# The distance to the site's neighbours and change in volume per atom of point defects in crystals that contain germanium

The values in the table come from MACE-MPA-0+D3(BJ) calculations in MACE and give the distance to the site's neighbours and change in volume per atom of 11 point defects in crystals that contain germanium.

| crystal | crystal structure | defect | mean distance to neighbours (Å) | change in volume (%) |
|---|---|---|---|---|
| Si2GeN4 | Cc | Sb-doped, cell of 28 atoms | 2.030 | 4.8 |
| GeSnS4 | P3m1 | Sb-doped, cell of 24 atoms | 2.556 | −0.1 |
| Ge4SeS7 | P3m1 | 3.57% P | 2.414 | −0.8 |
| ZnCu2GeS4 | I-42m | 5% Cl | 2.576 | 1.0 |
| GeO2 | C2 | Ag-doped, cell of 24 atoms | 1.993 | −3.5 |
| Ge2SiN4 | I-42d | Bi-doped, cell of 28 atoms | 2.206 | 4.6 |
| Ge3N4 | Fd-3m | 12.5% C | 1.947 | 1.9 |
| Si2GeO6 | C2 | 2.78% N | 1.696 | 0.6 |
| Si7GeC8 | P3m1 | 4.76% P | 1.834 | −0.1 |
| Si5GeN8 | Pm | O-doped, cell of 42 atoms | 1.834 | 0.3 |
| GeSnO4 | Cmmm | H-doped, cell of 24 atoms | 1.982 | 0.9 |

The table shows no clear relation between the change in volume per atom and the distance to the site's neighbours. Averaged over the 3 crystals that contain sulfur, the distance to the site's neighbours is 2.515 Å, compared with 1.940 Å for the rest. The distance to the site's neighbours ranges from 1.696 Å for Si2GeO6 with 2.78% N to 2.576 Å for ZnCu2GeS4 with 5% Cl.